**Point defects in crystals that contain nitrogen, calculated maximum gap near the Fermi level and change in volume per atom**

This table contains 10 point defects in crystals that contain nitrogen and their maximum gap near the Fermi level and change in volume per atom, each calculated with r2SCAN in the unnamed plane-wave code.

```
crystal,crystal structure,defect,max. gap near the Fermi level (eV),change in volume (%)
Hf3N4,I-43d,"As-doped, cell of 28 atoms",1.43,11.6
Sc2GaIn2N5,Cm,"S-doped, cell of 30 atoms",1.87,5.7
MgGeN2,Pna2_1,"As-doped, cell of 32 atoms",2.44,5.1
Ba3ZnN2O,P4/mmm,"P-doped, cell of 28 atoms",0.98,4.2
GaN,zinc blende,"Bi-doped, cell of 54 atoms",1.11,2.6
ScAlGa2In2N6,Cm,"C-doped, cell of 36 atoms",0.80,0.6
AlN,zinc blende,"Ni-doped, cell of 54 atoms",1.72,0.2
Zr3Hf3N4O6,Cm,11.1% V,1.03,-1.1
Al5In3N8,Pm,"Ge-doped, cell of 32 atoms",1.86,-1.4
Sc3InN4,C2/m,"Si-doped, cell of 32 atoms",1.14,-2.6
```

Of the crystals listed, As-doped MgGeN2 has the largest maximum gap near the Fermi level (2.44 eV) and C-doped ScAlGa2In2N6 the smallest maximum gap near the Fermi level (0.80 eV). The change in volume per atom varies without clear dependence on the maximum gap near the Fermi level in this table. S-doped Sc2GaIn2N5 and Ge-doped Al5In3N8 match closely in maximum gap near the Fermi level (1.87 eV, 1.86 eV) but not in change in volume per atom (5.7 %, −1.4 %).